# Minimum direct gaps calculated for crystals that contain zirconium

For 12 crystals that contain zirconium, the minimum direct gaps are given in the following table. The values were obtained from calculations with HSE06 in VASP. The crystal structures used here had been relaxed beforehand with a different method, PBEsol. The column of mean atomic mass was not produced by the calculations. It is simply worked out from the formula.

```
crystal,minimum direct gap (eV),mean atomic mass (u)
ZrSi5C6 (P3m1),1.3,25.3
ZrSi2N4 (R3m),3.3,29.1
ZrTi3O8 (C222),3.8,30.2
ZrTiO4 (C2/m),4.5,33.8
ZrHfTiSiO8 (I-4),5.1,39.5
ZrHfMo4O16 (C2/m),4.3,41.3
CaZrTiPbO6 (P4mm),4.2,48.2
Zr2SN2 (P-3m1),2.7,48.5
BaSrZr2O6 (P4/mmm),5.2,50.3
ZrHf2TiO8 (P-42m),5.2,52.0
ZrHfTi2Se8 (P422),0.5,83.1
Cs2ZrI6 (Fm-3m),2.7,124.3
```

The table can be split into the 7 crystals that contain oxygen and the rest. The mean minimum direct gap is 4.6 eV for the first group and 2.1 eV for the second. From these values, no clear connection between minimum direct gap and mean atomic mass can be drawn.